# Computed electron affinity and minimum direct gap of films with (110) faces that contain nitrogen

This table records the calculated electron affinity and minimum direct gap for 10 films with (110) faces that contain nitrogen. All calculations were done with HSE06@PBE in GPAW 26.7.0. Structural relaxation had been carried out earlier with PBE, and the relaxed structures were used as given.

\begin{tabular}{lrrrr}
\hline
crystal & crystal structure & film & electron affinity (eV) & minimum direct gap (eV) \\
\hline
LiSi2N3(110) & Cmc2\_1 & 9.2 Å & 1.483 & 5.181 \\
Ca3BN3(110) & P4/mmm & 12.6 Å & 1.782 & 1.738 \\
MgHfN2(110) & I-42d & 6.9 Å & 2.366 & 2.250 \\
Al2B5N7(110) & – & 9 Å, Al at the surface & 2.393 & 1.391 \\
MgSiN2(110) & I-42d & 6.5 Å & 2.579 & 3.890 \\
AlN(110) & zinc blende & 10.9 Å & 2.728 & 4.040 \\
GaInN2(110) & I-42d & 3.4 Å & 4.005 & 2.656 \\
GaN(110) & zinc blende & 8.0 Å & 4.059 & 2.641 \\
Ge2N2O(110) & Imm2 & 5.9 Å & 4.752 & 2.966 \\
In2PN(110) & – & 8 Å, N at the surface & 5.078 & 0.403 \\
\hline
\end{tabular}

Of the crystals in the table, In2PN(110) had the largest electron affinity, at 5.078 eV, and LiSi2N3(110) the smallest electron affinity, at 1.483 eV. No clear connection between the minimum direct gap and the electron affinity was found in this set.